In this example, 15 crystals that contain nitrogen are compared. Their volume per atom, elastic constant C44 and elastic constant C13 were calculated with PET-OMat-S, using UPET 0.3.1.

| crystal | volume per atom (Å³) | C44 (GPa) | C13 (GPa) |
|---|---|---|---|
| RbScCuN2 (P-4m2) | 19.058 | 0 | 19 |
| In5Sb3N2 (R3m) | 27.244 | 14 | 39 |
| HfVN2 (P4/mmm) | 10.523 | 93 | 99 |
| MgSnN2 (P-6m2) | 13.328 | 110 | 74 |
| Zr5C2N3 (R-3m) | 12.525 | 155 | 141 |
| BeAl2SiN4 (I-42m) | 9.588 | 191 | 144 |
| Zr2PN (R-3m) | 15.227 | 133 | 118 |
| Nb6C5N (P-31m) | 11.301 | 97 | 179 |
| TiNb3N4 (P-6m2) | 10.814 | 174 | 136 |
| TiNb5CN5 (P4mm) | 10.946 | 49 | 135 |
| Sc5Al2N7 (R-3m) | 10.650 | 141 | 81 |
| Sc3Ga5N8 (P3m1) | 12.870 | 52 | 94 |
| Ga3AsPN (P3m1) | 18.619 | 41 | 45 |
| In4As2PN (R3m) | 25.235 | 24 | 36 |
| ZrTi3Nb2N6 (P4/mmm) | 10.588 | 92 | 130 |

When the crystals are compared in pairs, the one with the larger volume per atom usually has the lower elastic constant C13. Not all crystals follow the trend, as Zr5C2N3 and HfVN2 show. The volume per atom is larger for Zr5C2N3 (12.525 Å³ versus 10.523 Å³), but the elastic constant C13 of Zr5C2N3, 141 GPa, is higher than that of HfVN2, 99 GPa.

For In5Sb3N2, the volume per atom is largest in the table, at 27.244 Å³. For BeAl2SiN4, it is smallest, at 9.588 Å³. If only the 3 crystals that contain phosphorus are considered, a mean volume per atom of 19.694 Å³ is obtained, compared with 13.286 Å³ for the remaining crystals.